The band gaps of crystals that contain bromine

Calculated band gaps are given for 7 crystals that contain bromine. The calculations were done with r2SCAN+D4 in the unnamed plane-wave code. No calculation gives the mean atomic mass. It is read from the formula.

| crystal | structure | band gap (eV) | mean atomic mass (u) |
|---|---|---|---|
| CrBr2 | C2/m | 0.8 | 70.60 |
| FeBr3 | R-3 | 0.9 | 73.89 |
| HgBr | I4/mmm | 2.3 | 140.25 |
| MnBr2 | Fd-3m | 2.5 | 71.58 |
| LaBr3 | P6_3/m | 3.6 | 94.66 |
| KBr | CsCl type | 4.8 | 59.50 |
| SrBr2 | Pnma | 5.2 | 82.48 |

At the top of the range in band gap stands SrBr2, with 5.2 eV. At the bottom stands CrBr2, with 0.8 eV. For these crystals, the mean atomic mass cannot be told from the band gap. No clear relation is found.